Calculations with PBEsol in VASP give the maximum atomic spin moment and maximum gap near the Fermi level of the 16 point defects in crystals that contain hafnium shown in the table.

<table>
<tr><th>crystal</th><th>crystal structure</th><th>defect</th><th>max. spin moment of an atom (μB)</th><th>max. gap near the Fermi level (eV)</th></tr>
<tr><td>Hf3N4</td><td>I-43d</td><td>16.7% Mn</td><td>2.56</td><td>0.4</td></tr>
<tr><td>HfWO5</td><td>Pmc2_1</td><td>10% P</td><td>0.37</td><td>0.7</td></tr>
<tr><td>HfGe2N4</td><td>Cc</td><td>C-doped, cell of 28 atoms</td><td>0.27</td><td>1.0</td></tr>
<tr><td>HfGeSn2O8</td><td>Immm</td><td>Sn vacancy, cell of 23 atoms</td><td>0.73</td><td>1.1</td></tr>
<tr><td>Hf3Si3N8</td><td>C2</td><td>N vacancy (site 4 of 4), cell of 27 atoms</td><td>0.30</td><td>1.3</td></tr>
<tr><td>HfTi3O8</td><td>Cm</td><td>Ti vacancy (site 1 of 3), cell of 35 atoms</td><td>0.56</td><td>1.5</td></tr>
<tr><td>Sr2HfTiO6</td><td>I4/m</td><td>16.7% N</td><td>0.48</td><td>1.6</td></tr>
<tr><td>HfGeO4</td><td>I4_1/a</td><td>Sb-doped, cell of 24 atoms</td><td>0.25</td><td>2.2</td></tr>
<tr><td>Zr2HfTiO8</td><td>I-4</td><td>Cu interstitial, cell of 25 atoms</td><td>0.41</td><td>2.2</td></tr>
<tr><td>Hf2SiSnO8</td><td>I-4m2</td><td>Sb-doped, cell of 48 atoms</td><td>0.20</td><td>2.3</td></tr>
<tr><td>HfTiO4</td><td>Pmn2_1</td><td>Cl-doped, cell of 24 atoms</td><td>0.29</td><td>3.0</td></tr>
<tr><td>MgHfTiO5</td><td>Amm2</td><td>Ta-doped, cell of 48 atoms</td><td>0.33</td><td>3.1</td></tr>
<tr><td>HfZn2GeO6</td><td>R3</td><td>Zn vacancy (site 2 of 2), cell of 39 atoms</td><td>0.14</td><td>3.2</td></tr>
<tr><td>SrHfC3N6</td><td>R3</td><td>La-doped, cell of 44 atoms</td><td>0.13</td><td>3.3</td></tr>
<tr><td>ZrHfO4</td><td>P2_1/m</td><td>6.25% F</td><td>0.16</td><td>3.6</td></tr>
<tr><td>ZrHfGe2O8</td><td>I-4</td><td>25% Ga</td><td>0.10</td><td>4.0</td></tr>
</table>

- Of all entries, Hf3N4 with 16.7% Mn has the largest maximum atomic spin moment (2.56 μB) and ZrHfGe2O8 with 25% Ga the smallest (0.10 μB).
- As a rule, though not without exception, a crystal with a larger maximum gap near the Fermi level has a smaller maximum atomic spin moment.
- An exception: the Cu interstitial in Zr2HfTiO8 has a larger maximum gap near the Fermi level than C-doped HfGe2N4 (2.2 eV and 1.0 eV), but the maximum atomic spin moment of the Cu interstitial in Zr2HfTiO8, 0.41 μB, is larger than that of C-doped HfGe2N4, 0.27 μB.